**Table of density of states near the Fermi level and distance to the site's neighbours for molybdenum-doped crystals**

The following table holds calculated density of states near the Fermi level and distance to the site's neighbours for 8 molybdenum-doped crystals. We run all calculations with PBEsol in the unnamed plane-wave code.

```
crystal,crystal structure,defect,DOS within 0.4 eV of the Fermi level (states/eV per atom),mean distance to neighbours (Å)
FeCo,CsCl type,"Mo-doped, cell of 32 atoms",0.952,2.480
Cu,fcc,"Mo-doped, cell of 27 atoms",0.497,2.561
Ti3PtSi4,Pm,"Mo-doped, cell of 32 atoms",0.607,2.575
WSi2,I4/mmm,"Mo-doped, cell of 27 atoms",0.372,2.644
Ir,fcc,"Mo-doped, cell of 27 atoms",0.809,2.684
IrRu,Cm,"Mo-doped, cell of 30 atoms",0.888,2.694
Pt,fcc,"Mo-doped, cell of 27 atoms",1.336,2.731
Au,fcc,"Mo-doped, cell of 27 atoms",0.381,2.865
```

The density of states near the Fermi level ranges from 0.372 states/eV per atom for Mo-doped WSi2 to 1.336 states/eV per atom for Mo-doped Pt. Across the table, distance to the site's neighbours and density of states near the Fermi level vary without a clear pattern between them.